**Data set: formation energy and mean nearest-neighbour distance of crystals that contain scandium**

Each row of the table corresponds to one of 13 crystals that contain scandium and gives its formation energy and mean nearest-neighbour distance. The values were calculated with PBEsol using Quantum ESPRESSO.

| crystal | structure | formation energy (eV/atom) | mean nearest-neighbour distance (Å) |
|---|---|---|---|
| LiScAl6 | Fm-3m | −0.29 | 2.86 |
| ScAl2GaO6 | Pmma | −2.82 | 1.88 |
| Sc2TaNbO8 | C222 | −3.20 | 1.98 |
| ScAg4 | I4/m | −0.24 | 2.88 |
| Sc3InN4 | Pm-3m | −1.49 | 2.26 |
| Sc4InN5 | C2/m | −1.63 | 2.21 |
| ScAlCdAg | F-43m | −0.26 | 2.87 |
| Sc2Nb2CN3 | R-3m | −1.29 | 2.20 |
| ScSbO4 | P-4m2 | −2.20 | 2.04 |
| La2ScTiO6 | P4/mmm | −3.36 | 2.13 |
| ScAlN2 | P4/nmm | −1.65 | 2.01 |
| Sc2AgGeN4 | P-6m2 | −0.65 | 2.03 |
| Sc4SbP3 | Pm-3m | −1.31 | 2.70 |

In general, the mean nearest-neighbour distance follows the formation energy: where the formation energy is higher, the mean nearest-neighbour distance is usually larger too. An example that runs the other way is Sc2AgGeN4, whose formation energy of −0.65 eV/atom is higher than the −1.63 eV/atom of Sc4InN5, while its mean nearest-neighbour distance, 2.03 Å, is smaller than the 2.21 Å found for Sc4InN5. Of all entries, ScAg4 has the highest formation energy, at −0.24 eV/atom, while La2ScTiO6 has the lowest formation energy, at −3.36 eV/atom. The 4 crystals that contain oxygen have a mean formation energy of −2.90 eV/atom, compared with −0.98 eV/atom for the rest.